# Calculated mean nearest-neighbour distance, Poisson's ratio, maximum atomic spin moment and shear modulus for crystals with the rock-salt structure

Each row is one of 8 crystals with the rock-salt structure. The columns give the mean nearest-neighbour distance, Poisson's ratio, maximum atomic spin moment and shear modulus. These are calculated values (r2SCAN, VASP 6.6.1).

\begin{tabular}{lrrrr}
\hline
crystal & mean nearest-neighbour distance (Å) & Poisson's ratio & max. spin moment of an atom (μB) & shear modulus (GPa) \\
\hline
NiO & 2.0945 & 0.3009 & 1.694 & 99.1 \\
EuO & 2.5184 & 0.2561 & 6.530 & 63.2 \\
MnS & 2.6110 & 0.2509 & 4.503 & 45.4 \\
CrTe & 2.8672 & 0.2769 & 3.952 & 34.1 \\
NdS & 2.8869 & 0.3386 & 2.997 & 40.9 \\
NdSe & 3.0082 & 0.3612 & 3.050 & 29.9 \\
EuSe & 3.0509 & 0.2192 & 6.548 & 33.2 \\
EuTe & 3.2692 & 0.2251 & 6.570 & 24.2 \\
\hline
\end{tabular}

The shear modulus spans from 24.2 GPa for EuTe to 99.1 GPa for NiO. As a rule, a larger mean nearest-neighbour distance comes with a lower shear modulus. There may be exceptions. Not all crystals follow it. NdS has a larger mean nearest-neighbour distance than CrTe, 2.8869 Å versus 2.8672 Å. Its shear modulus, however, is higher: 40.9 GPa versus 34.1 GPa.